### Crystals of three elements compared by minimum direct gaps

This table covers 6 crystals of three elements. Their minimum direct gaps were calculated in GPAW 26.7.0 at the r2SCAN+D3(BJ) level. Before these calculations, the crystal structures were relaxed with HSE06. Unlike the other columns, the mean atomic mass follows directly from the formula.

| crystal | structure | minimum direct gap (eV) | mean atomic mass (u) |
|---|---|---|---|
| CdGeP2 | I-42d | 1.2 | 62 |
| SrCaO2 | R-3m | 4.2 | 40 |
| Ge2Bi2O7 | Fd-3m | 3.4 | 61 |
| SbNO | I2_12_12_1 | 2.1 | 51 |
| AsNO | I2_12_12_1 | 3.7 | 35 |
| PNO | I2_12_12_1 | 6.2 | 20 |

Across the table, minimum direct gap and mean atomic mass mostly move in opposite directions, a larger minimum direct gap usually meaning a lower mean atomic mass. Despite a minimum direct gap of 4.2 eV, larger than the 3.7 eV of AsNO, SrCaO2 has a mean atomic mass of 40 u, which is higher than the 35 u of AsNO. Down the group, the minimum direct gap falls at every step: PNO 6.2 eV, AsNO 3.7 eV, SbNO 2.1 eV. The largest minimum direct gap in the table belongs to PNO (6.2 eV), the smallest to CdGeP2 (1.2 eV).